Table of mean nearest-neighbour distance and density for crystals of space group Pnma

Calculated data: mean nearest-neighbour distance and density of 19 crystals of space group Pnma. Method: MACE-MPA-0. Program: MACE 0.3.16. The mean atomic mass is not a calculated result. It follows from the formula.

| crystal | mean atomic mass (u) | mean nearest-neighbour distance (Å) | density (g/cm³) |
|---|---|---|---|
| RhGe | 87.8 | 2.4917 | 9.4 |
| BaAl2Si2 | 49.5 | 2.6866 | 3.5 |
| BaSeO4 | 46.7 | 1.8468 | 4.7 |
| SrZrO3 | 45.4 | 2.2099 | 5.2 |
| YNi | 73.8 | 2.7126 | 6.0 |
| IrGe | 132.4 | 2.4947 | 13.8 |
| PbZrO3 | 69.3 | 2.2247 | 7.9 |
| Ba2CdSe3 | 104.0 | 2.8928 | 5.3 |
| Mg2Hg | 83.1 | 2.9190 | 6.4 |
| CsSrBr3 | 92.0 | 3.1769 | 3.7 |
| ScCoSi | 44.0 | 2.4354 | 5.0 |
| CoGe | 65.8 | 2.3437 | 8.2 |
| CoP | 45.0 | 2.1979 | 6.6 |
| TiTaSi | 85.6 | 2.5793 | 8.8 |
| SrZnO2 | 46.2 | 2.1399 | 5.4 |
| Fe3C2 | 38.3 | 1.9147 | 7.9 |
| NbGe2 | 79.4 | 2.6661 | 7.7 |
| SrGaBO4 | 33.2 | 1.6834 | 4.6 |
| FeMoP | 60.9 | 2.2853 | 8.4 |

CsSrBr3 has the largest mean nearest-neighbour distance in the table, 3.1769 Å. SrGaBO4 has the smallest mean nearest-neighbour distance, 1.6834 Å. Mean atomic mass and mean nearest-neighbour distance tend to rise together. Where the mean atomic mass is higher, the mean nearest-neighbour distance is mostly larger.

IrGe goes against this: its mean atomic mass is higher than that of Mg2Hg (132.4 u against 83.1 u), yet its mean nearest-neighbour distance is smaller (2.4947 Å against 2.9190 Å). Down one group: CoGe 2.3437 Å, RhGe 2.4917 Å, IrGe 2.4947 Å. The mean nearest-neighbour distance rises at each step.